Calculated surface energy and mean nearest-neighbour distance of films with (001) faces

Calculated values of surface energy and mean nearest-neighbour distance are reported here for 14 films with (001) faces. All calculations used PET-OMAD-S as implemented in UPET.

| crystal | crystal structure | film | surface energy (J/m²) | mean nearest-neighbour distance (Å) |
|---|---|---|---|---|
| MgAg2(001) | Immm | 17.7 Å | 1.3 | 2.8262 |
| AgAu6(001) | C2/m | 12.7 Å | 1.2 | 2.7813 |
| WSiGe(001) | C2/m | 18.3 Å | 1.5 | 2.5937 |
| ZrPtSi(001) | Pnma | 18.8 Å | 2.4 | 2.5528 |
| InN(001) | rock salt | 7.0 Å | 0.8 | 2.3006 |
| ZrHfN2(001) | I4_1/amd | 6.8 Å | 1.4 | 2.2078 |
| CuS2(001) | Pa-3 | 5.7 Å | 0.2 | 2.1517 |
| TiNbN2(001) | I4_1/amd | 8.7 Å | 1.1 | 2.1075 |
| TiN(001) | rock salt | 10.6 Å | 1.4 | 2.0626 |
| ZrHfO4(001) | P2_1 | 5.2 Å | 2.2 | 1.9754 |
| HfO2(001) | P2_1/c | 5.2 Å | 1.4 | 1.9712 |
| WPbO4(001) | I4_1/a | 9.2 Å | 0.3 | 1.9177 |
| LiAlO2(001) | P4_12_12 | 7.8 Å | 1.7 | 1.7587 |
| SiGeO4(001) | P2_1/c | 7.0 Å | 1.8 | 1.7042 |

The surface energy ranges from 0.2 J/m² for CuS2(001) to 2.4 J/m² for ZrPtSi(001). No clear relation between surface energy and mean nearest-neighbour distance is seen in this table. Mean surface energy: 2.0 J/m² for the 3 crystals that contain zirconium, 1.2 J/m² for the remaining ones.